Computed volume per atom and density of crystals that contain molybdenum

Below you will find volume per atom and density of 17 crystals that contain molybdenum. The numbers come from MACE-MPA-0 calculations run in MACE. Unlike the other columns, mean atomic mass follows from the chemical formula alone.

```
crystal,mean atomic mass (u),volume per atom (Å³),density (g/cm³)
CrW2MoO12 (Pmm2),44.23,14.165,5.2
V3Al2MoN2 (P3m1),41.34,11.857,5.8
W2MoO9 (P4/mmm),50.64,14.355,5.9
MnMoSi2 (P2_1),51.76,13.561,6.3
InMo4Se8 (F-43m),86.95,21.825,6.6
Mo2AlC (P6_3/mmc),57.72,13.253,7.2
Co2MoB4 (Immm),36.72,8.186,7.4
VCrMo2N4 (P-3m1),43.86,9.367,7.8
TiMo3C2N2 (P3m1),48.47,10.170,7.9
MoAs (I4_1md),85.44,15.896,8.9
Zr3Ta3Mo2Si4 (Amm2),93.40,16.693,9.3
WMo5N6 (C2/m),62.30,9.938,10.4
Ta3Mo3N4 (P4mm),88.67,11.816,12.5
NbIr2Mo5 (P-4m2),119.64,15.593,12.7
Hf3W2MoN6 (P3),90.26,11.523,13.0
WMo2 (I4/mmm),125.25,15.786,13.2
WMoN (I4_1md),97.93,12.198,13.3
```

Of all the crystals listed, WMoN has the highest density (13.3 g/cm³) and CrW2MoO12 the lowest (5.2 g/cm³). Sorting by density mostly sorts by mean atomic mass as well: crystals with a higher density generally show a higher mean atomic mass. Co2MoB4 goes against this: its density is higher than that of W2MoO9 (7.4 g/cm³ against 5.9 g/cm³), yet its mean atomic mass is lower (36.72 u against 50.64 u). Why is W2MoO9 less dense than Co2MoB4 despite its heavier atoms? Each atom occupies more space, 14.355 Å³ compared with 8.186 Å³, and that outweighs the extra mass. A further case is VCrMo2N4. With 7.8 g/cm³, it has the higher density compared with 6.3 g/cm³ for MnMoSi2, yet its mean atomic mass of 43.86 u is lower than the 51.76 u found for MnMoSi2. For MnMoSi2, the larger volume per atom (13.561 Å³, versus 9.367 Å³ for VCrMo2N4) is what makes it less dense, even though its atoms are heavier on average.